Results for crystals of space group P6/mmm that contain nitrogen: lattice parameter c, band gap, density and formation energy

Each row of the table is one of 8 crystals of space group P6/mmm that contain nitrogen, with its lattice parameter c, band gap, density and formation energy as obtained from LDA calculations in VASP.

| crystal | c (Å) | band gap (eV) | density (g/cm³) | formation energy (eV/atom) |
|---|---|---|---|---|
| K2Zn3TeN2 | 5.8274 | 0.78 | 3.7 | -0.2792 |
| Rb2Zn3TeN2 | 6.1695 | 0.76 | 4.2 | -0.2633 |
| Cs2Zn3SeN2 | 6.6117 | 0.60 | 4.3 | -0.2603 |
| Cs2Zn3SN2 | 6.6346 | 0.58 | 4.0 | -0.2425 |
| Cs2Mg3SN2 | 6.6229 | 0.28 | 2.7 | -0.4170 |
| Cs2Zn3N2O | 6.6882 | 0.00 | 3.9 | -0.1042 |
| Cs2Co3SN2 | 6.4413 | 0.00 | 4.3 | 0.3332 |
| Zn3Tl2TeN2 | 5.8929 | 0.00 | 6.6 | 0.0898 |

In this table, a larger band gap mostly goes along with a lower formation energy. This does not hold for Rb2Zn3TeN2 and Cs2Mg3SN2. Although Rb2Zn3TeN2 has the larger band gap of the two (0.76 eV against 0.28 eV), its formation energy is higher, at -0.2633 eV/atom against -0.4170 eV/atom.